# Table of ionisation energy and minimum direct gap for sheets that contain selenium

The 9 sheets that contain selenium in this table are compared by ionisation energy and minimum direct gap. The calculations used optB88-vdW and were run in CP2K 2026.2.

```
crystal                                 form  ionisation energy (eV)  minimum direct gap (eV)
PbSe                            single layer                    4.64                      2.1
WSe2                                5 layers                    5.08                      1.4
SbAsTe2Se                       single layer                    5.16                      0.9
Mo2SeS3                             2 layers                    5.25                      1.5
Sb2Se3      turned 180°, Se over a deeper Se                    5.53                      0.4
PtSnSe4                             3 layers                    5.55                      0.7
Zr2HfTiSe8                      single layer                    5.66                      0.2
Bi5SbSe9                        single layer                    6.00                      1.0
ZrSnSe2S2                       single layer                    6.11                      0.4
```

As a rule, a larger minimum direct gap goes with a lower ionisation energy, though not in every case. Compare Bi5SbSe9 (minimum direct gap 1.0 eV, ionisation energy 6.00 eV) with Sb2Se3 (minimum direct gap 0.4 eV, ionisation energy 5.53 eV). The minimum direct gap is larger for Bi5SbSe9, but the ionisation energy is higher, contrary to the tendency. The minimum direct gap is largest for PbSe (2.1 eV) and smallest for Zr2HfTiSe8 (0.2 eV).